Calculated formation energy, mean nearest-neighbour distance and effective electron mass of crystals of space group P4/mmm that contain oxygen

For 15 crystals of space group P4/mmm that contain oxygen, formation energy, mean nearest-neighbour distance and effective electron mass were calculated with r2SCAN in VASP and are tabulated below.

| crystal | formation energy (eV/atom) | mean nearest-neighbour distance (Å) | electron mass (mₑ) |
|---|---|---|---|
| La2ScInO6 | −3.1195 | 2.2045 | 0.79 |
| Mg2ScNbO6 | −2.6696 | 2.0702 | 0.34 |
| BaCaZr2O6 | −3.5540 | 2.2369 | 0.52 |
| BaSc2HfO6 | −3.1641 | 2.1383 | 0.65 |
| Y2ScAlO6 | −3.4503 | 2.0323 | 0.52 |
| KHf2AlO6 | −2.7080 | 2.1515 | 0.38 |
| YMgNO | −2.3544 | 2.2575 | 0.30 |
| Ba3ZrHf2O9 | −3.7197 | 2.2565 | 0.54 |
| Ba2Zr3SnO9 | −3.2732 | 2.2611 | 0.95 |
| Ba3Ti2SnO9 | −3.1291 | 2.1664 | 0.70 |
| LaTaPb2O6 | −2.1698 | 2.2456 | 0.28 |
| BaCaSn4Pb2O12 | −2.0024 | 2.2071 | 0.26 |
| Ba2TiSnO6 | −2.9754 | 2.1761 | 0.39 |
| BaSrHfTiO6 | −3.5915 | 2.1616 | 0.71 |
| Ba3Hf2TiO9 | −3.6446 | 2.2001 | 0.76 |

The formation energy spans from −3.7197 eV/atom for Ba3ZrHf2O9 to −2.0024 eV/atom for BaCaSn4Pb2O12. Crystals whose formation energy is higher tend to have a smaller effective electron mass. This does not hold for La2ScInO6 and BaCaZr2O6. Although La2ScInO6 has the higher formation energy (−3.1195 eV/atom against −3.5540 eV/atom), its effective electron mass of 0.79 mₑ is larger than the 0.52 mₑ of BaCaZr2O6. Averaged over the 3 crystals that contain zirconium, the formation energy is −3.5156 eV/atom. For the rest it is −2.9149 eV/atom.